The table below lists the density of states near the Fermi level and work function of 16 films that contain gold, all calculated with r2SCAN in VASP. Structural relaxation was done beforehand, with PBE.

| crystal | crystal structure | film | DOS within 0.2 eV of the Fermi level (states/eV per atom) | work function (eV) |
|---|---|---|---|---|
| Mg3Au(0001) | – | 8 Å, Mg at the surface | 0.40 | 3.34 |
| LuAu(110) | CsCl type | 5.0 Å | 0.64 | 3.57 |
| Mg5Au(10-10) | R32 | 4.6 Å | 0.51 | 3.58 |
| LuAuSn(110) | half-Heusler | 11.8 Å | 0.37 | 4.15 |
| Mg2AlAu(0001) | – | 8 Å, Al at the surface | 0.29 | 4.26 |
| In4CoAu(11-20) | R-3m | 6.8 Å | 0.65 | 4.34 |
| Lu3AuHg2Sn3(110) | – | 7 Å, Hg at the surface | 0.50 | 4.36 |
| AuSb2(001) | Pa-3 | 13.6 Å | 0.36 | 4.48 |
| GaAu(100) | Pnma | 12.4 Å | 0.30 | 4.56 |
| YAuSn(10-10) | P6_3mc | 12.2 Å | 0.42 | 4.58 |
| Nb2Au5(001) | – | 12 Å, Nb at the surface | 1.41 | 4.58 |
| ScAu2(001) | I4/mmm | 8.8 Å | 0.84 | 4.79 |
| CrAu4(110) | I4/m | 9.3 Å | 0.38 | 5.06 |
| Li2NiAuO4(100) | I-4m2 | 10.8 Å | 0.29 | 5.09 |
| AuPd(110) | P4/nmm | 6.1 Å | 0.98 | 5.18 |
| CoAuSe4(010) | P2_1/c | 9.0 Å | 0.56 | 5.23 |

Knowing the density of states near the Fermi level of a crystal here says little about its work function. Looking at work function alone, CoAuSe4(010) leads with 5.23 eV, and Mg3Au(0001) trails with 3.34 eV.